Here we look at 10 point defects in crystals that contain yttrium. For each of them the table gives the maximum gap near the Fermi level and defect formation energy, calculated with PBE in VASP.

```
crystal,crystal structure,defect,max. gap near the Fermi level (eV),defect formation energy (eV)
La3YO6,Pm,"La vacancy (site 3 of 3), cell of 29 atoms",3.4,12.1
Y2Sc3N5,I4/mmm,"Sc vacancy (site 2 of 2), cell of 49 atoms",0.3,8.4
YSc2N3,C2/m,"Sc interstitial, cell of 25 atoms",0.6,6.5
La2Lu2Y2O9,P3m1,"O vacancy (next to 3 La, 3 Lu and 6 O), cell of 44 atoms",2.1,6.1
Y2O3,Ia-3,"Y vacancy (site 2 of 2), cell of 39 atoms",4.2,4.3
LaYAl2O6,Imm2,"Y-on-La antisite, cell of 60 atoms",4.2,0.0
YScAlN3,C2/m,"O interstitial, cell of 37 atoms",0.7,-0.1
LaYO3,P3m1,"Y-on-La antisite (site 2 of 3), cell of 45 atoms",3.9,-0.3
YSc2InN4,R3m,"Sc-on-Y antisite, cell of 32 atoms",0.8,-0.4
YGa2InO6,R3,"Y-on-In antisite, cell of 40 atoms",2.5,-4.6
```

The 6 crystals that contain oxygen have a mean maximum gap near the Fermi level of 3.4 eV, while the others average 0.6 eV. For these crystals the maximum gap near the Fermi level does not follow the defect formation energy in any clear way.

The defect energies are for neutral defects, with atoms taken from or returned to the pure elements.